## Computed product of resistivity and mean free path and minimum optical phonon frequency for crystals of space group P3m1

Below are 6 crystals of space group P3m1 with their product of resistivity and mean free path and minimum optical phonon frequency. The values come from calculations with PBEsol, run in GPAW 26.7.0.

| crystal | resistivity × mean free path (×10⁻¹⁶ Ω m²) | min. optical phonon at Γ (cm⁻¹) |
|---|---|---|
| Al2CuRh | 8.636 | 90.66 |
| AlNiRh | 9.156 | 104.28 |
| TiAl2Rh | 9.945 | 93.19 |
| Al2CuAu | 10.684 | 72.52 |
| TiAl2Cu | 12.368 | 76.11 |
| HfMoCN | 16.066 | 144.56 |

The product of resistivity and mean free path and the minimum optical phonon frequency show no clear relation here. The mean product of resistivity and mean free path is 9.246 ×10⁻¹⁶ Ω m² for the 3 crystals that contain rhodium and 13.039 ×10⁻¹⁶ Ω m² for the rest. At 16.066 ×10⁻¹⁶ Ω m², the product of resistivity and mean free path of HfMoCN is the largest here. The product of resistivity and mean free path of Al2CuRh, 8.636 ×10⁻¹⁶ Ω m², is the smallest.